This section collects volume per atom and density for 19 crystals that contain gold. All values are my own PBEsol results from GPAW.

```
crystal         structure  volume per atom (Å³)  density (g/cm³)
Zn4CoCu2Au           Pmmm                12.876            10.39
Ni3Cu2AuSn2            Pm                13.886            11.03
AuPd3Sn2            P-3m1                16.995            12.27
AgAu7                Pmmm                17.192            17.95
AuBiO2               P3m1                17.402            10.45
MgGaAu2          P6_3/mmc                18.000            11.25
Ni3AuSn4             P2/m                18.014             9.77
GaInAu4                C2                18.194            14.79
Ga2Au        antifluorite                18.996             9.80
InAuO               P-42m                19.808             9.16
AgAuCl2              R-3m                20.207             7.72
NaAu5              P6/mmm                20.331            13.72
NiAuSnBi             P3m1                20.619            11.74
LiAuTe           P6_3/mmc                22.775             8.06
YAuS2                P3m1                23.387             6.21
AuPdSn8              C222                24.093             8.64
AuTe2I               Pmma                29.890             8.04
Ca3Au                Pnma                31.617             4.16
RbAuBr3              C2/m                32.410             5.35
```

The volume per atom ranges from 12.876 Å³ for Zn4CoCu2Au to 32.410 Å³ for RbAuBr3. Where the density is higher, the volume per atom tends to be smaller. The tendency does not hold for GaInAu4 and Zn4CoCu2Au. Although GaInAu4 has the higher density, 14.79 g/cm³ compared with 10.39 g/cm³, its volume per atom of 18.194 Å³ is larger than the 12.876 Å³ of Zn4CoCu2Au. The mean atomic mass of GaInAu4 is 162 u, compared with 81 u for Zn4CoCu2Au. Since density is mass per volume, this heavier average more than makes up for the larger volume per atom of GaInAu4, and GaInAu4 ends up the denser of the two.